## Crystals that contain tin and their calculated density of states near the Fermi level, density and mean nearest-neighbour distance

We calculated the density of states near the Fermi level, density and mean nearest-neighbour distance of 10 crystals that contain tin with rVV10 as implemented in VASP, and the table that follows reports the values obtained.

| crystal | structure | DOS within 0.2 eV of the Fermi level (states/eV per atom) | density (g/cm³) | mean nearest-neighbour distance (Å) |
|---|---|---|---|---|
| CdSnTe2 | P4mm | 0.4 | 5.916 | 3.0019 |
| InAg4Sn2Sb | I4/mmm | 0.5 | 7.488 | 2.9141 |
| TiHgSnTe4 | R3m | 0.5 | 6.650 | 2.9093 |
| ZrSnTe2S2 | P-6m2 | 0.4 | 5.399 | 2.8374 |
| Cu2AuSn | F-43m | 0.3 | 10.704 | 2.8150 |
| MgSnS2 | P4/mmm | 0.1 | 3.865 | 2.8095 |
| Ge2Sn | I-4m2 | 0.1 | 5.048 | 2.6402 |
| NbSnSe2S2 | P-3m1 | 0.4 | 5.196 | 2.6319 |
| VSnS4 | C2/m | 0.5 | 3.947 | 2.4428 |
| TiSi3SnC3 | P3m1 | 0.3 | 4.354 | 2.0443 |

The mean nearest-neighbour distance of CdSnTe2, 3.0019 Å, is the largest in the set, whereas that of TiSi3SnC3, 2.0443 Å, is the smallest. The density and the mean nearest-neighbour distance broadly rise together: crystals whose density is higher usually also have a larger mean nearest-neighbour distance. An exception to the trend appears when Cu2AuSn is compared with CdSnTe2. The density of Cu2AuSn, 10.704 g/cm³, is higher than that of CdSnTe2, 5.916 g/cm³, and still its mean nearest-neighbour distance is smaller, 2.8150 Å against 3.0019 Å. A second departure from this tendency appears for NbSnSe2S2 and MgSnS2: although NbSnSe2S2 has the higher density (5.196 g/cm³ against 3.865 g/cm³), its mean nearest-neighbour distance of 2.6319 Å is smaller than the 2.8095 Å found for MgSnS2.